Net spin moment per atom and density for a set of crystals that contain oxygen

We calculated the net spin moment per atom and density for 8 crystals that contain oxygen using TM in VASP 6.6.1, and the results are gathered in the table. The mean atomic mass column is derived from the formula and is not a computed property.

| crystal | net moment per atom (μB) | density (g/cm³) | mean atomic mass (u) |
|---|---|---|---|
| TaRuPb2O6 (P4/mmm) | 0.1 | 10.12 | 79.2 |
| SrMnWO6 (P312) | 0.3 | 5.82 | 46.9 |
| Sr2VO4 (I4/mmm) | 0.1 | 5.22 | 41.5 |
| SrMnSO6 (P312) | 0.3 | 4.25 | 30.1 |
| Ba2FePbO6 (Fm-3m) | 0.3 | 7.53 | 63.4 |
| BiFeO3 (R3c) | 0.0 | 8.48 | 62.6 |
| Sr4WMoO8 (Cmmm) | 0.1 | 6.29 | 54.2 |
| Sr2TiRuO6 (Fm-3m) | 0.2 | 5.76 | 42.0 |

Of all entries, TaRuPb2O6 has the highest density (10.12 g/cm³) and SrMnSO6 has the lowest density (4.25 g/cm³). Looking down the table, you will see that a higher mean atomic mass mostly comes with a higher density, although not in every case.

BiFeO3 runs against this trend. Its density is higher than that of Ba2FePbO6 (8.48 g/cm³ against 7.53 g/cm³), yet its mean atomic mass is lower (62.6 u against 63.4 u). Although the atoms of Ba2FePbO6 are heavier than those of BiFeO3, each takes more room (13.967 Å³ against 12.244 Å³). As density is mean atomic mass divided by volume per atom, this makes Ba2FePbO6 the less dense one. For the 5 entries that contain strontium, the density averages 5.47 g/cm³. For all other entries the average is 8.71 g/cm³.